### Results: defect formation energy, maximum shift of a host atom and outward shift of the neighbours for point defects in crystals that contain aluminium

The table below lists the defect formation energy, maximum shift of a host atom and outward shift of the neighbours of 10 point defects in crystals that contain aluminium, which I calculated with PBEsol in VASP.

```
crystal     crystal structure                                                               defect  defect formation energy (eV)  max. shift of a host atom (Å)  mean outward shift of neighbours (Å)
Al2Ga3InP6               Pmm2                            P vacancy (site 6 of 6), cell of 23 atoms                          3.35                            0.8                                  -0.1
AlPS4                     I-4                                          S vacancy, cell of 29 atoms                          1.64                            0.6                                  -0.3
Al4CoCu                P4/mmm                                  Co-on-Al antisite, cell of 24 atoms                          0.22                            0.6                                  -0.2
Al4Sb3P                 P-42m  Al vacancy, −1% biaxial strain in the (001) plane, cell of 31 atoms                          2.50                            0.5                                  -0.3
Al2GaIn3N6               P3m1                    Al-on-In antisite (site 3 of 3), cell of 36 atoms                         -3.31                            0.3                                  -0.2
Al3GaO6                    R3                                         Ga vacancy, cell of 39 atoms                          9.07                            0.2                                   0.1
AlGa4PN4                  R3m                            N vacancy (site 2 of 4), cell of 29 atoms                          3.49                            0.2                                  -0.1
Al2O3                     R3m                            O vacancy (site 1 of 3), cell of 34 atoms                          5.73                            0.1                                  -0.1
Sc4AlN5                  C2/m                  N vacancy (next to 2 Al and 4 Sc), cell of 29 atoms                          3.25                            0.1                                   0.1
Al3NiCuPt              I4/mmm                                         Cu vacancy, cell of 23 atoms                          0.13                            0.1                                   0.0
```

Mean maximum shift of a host atom: 0.5 Å for the 4 crystals that contain phosphorus, 0.2 Å for the others. As a rule in this table, a larger outward shift of the neighbours goes together with a smaller maximum shift of a host atom. I note the P vacancy in Al2Ga3InP6 against the Al vacancy in Al4Sb3P as an exception: the outward shift of the neighbours is -0.1 Å vs. -0.3 Å, so the outward shift of the neighbours of the P vacancy in Al2Ga3InP6 is larger, while its maximum shift of a host atom, 0.8 Å, is larger than the 0.5 Å I get for the Al vacancy in Al4Sb3P. All defects here are neutral. Energies refer to atoms exchanged with the pure elements.